# Table of band gaps for crystals that contain oxygen

None of the numbers below were measured. The band gaps of these 10 crystals that contain oxygen were calculated with WC in GPAW. The structures themselves were not relaxed in these calculations. That step had been done earlier with HSE06. Mean atomic masses need no calculations of this kind, since the formula fixes them. As a rule, the band gaps from WC are smaller than measured values.

| crystal | mean atomic mass (u) | band gap (eV) |
|---|---|---|
| BiFeO3 (R3c) | 63 | 0.84 |
| SiGeO4 (I-4) | 27 | 5.24 |
| SiGeO4 (P2_1) | 27 | 3.95 |
| HfGeO4 (I4_1/amd) | 53 | 4.30 |
| KTaO3 (cubic perovskite) | 54 | 2.10 |
| ZrSiO4 (I4_1/amd) | 31 | 4.42 |
| AlBiO3 (R3c) | 57 | 2.94 |
| AlAgO2 (P6_3/mmc) | 42 | 1.52 |
| YCuO2 (R-3m) | 46 | 2.67 |
| BaAl2O4 (P6_322) | 36 | 4.01 |

There is a clear tendency here for a larger band gap to come with a lower mean atomic mass. The trend does not hold for AlBiO3 and AlAgO2. With 2.94 eV against 1.52 eV, AlBiO3 is the one whose band gap is larger, but its mean atomic mass is higher (57 u against 42 u). Among the 3 crystals that contain silicon, the mean band gap is 4.54 eV. The remaining crystals average 2.63 eV.